### Crystals of space group P3m1 that contain sulfur: volume per atom, band gap and effective hole mass

Each row is one of 7 crystals of space group P3m1 that contain sulfur. The columns give the volume per atom, band gap and effective hole mass. These are calculated values (vdW-DF-cx, SIESTA).

| crystal | volume per atom (Å³) | band gap (eV) | hole mass (mₑ) |
|---|---|---|---|
| Mo2SeS3 | 18.284 | 0.74 | 0.83 |
| BeCdSeS | 20.556 | 1.04 | 0.36 |
| MgZn3S4 | 20.875 | 2.34 | 0.49 |
| Hf3Se2S4 | 22.619 | 0.51 | 0.30 |
| Zn6Se5S | 22.830 | 1.41 | 0.30 |
| Ga3InSe3S | 25.069 | 0.56 | 0.19 |
| GaIn3Se3S | 27.498 | 0.33 | 0.12 |

The effective hole mass is largest for Mo2SeS3 (0.83 mₑ) and smallest for GaIn3Se3S (0.12 mₑ). Crystals with a larger volume per atom tend to have a smaller effective hole mass. Not all crystals follow it. MgZn3S4 has a larger volume per atom than BeCdSeS, 20.875 Å³ versus 20.556 Å³. Its effective hole mass, however, is larger: 0.49 mₑ versus 0.36 mₑ.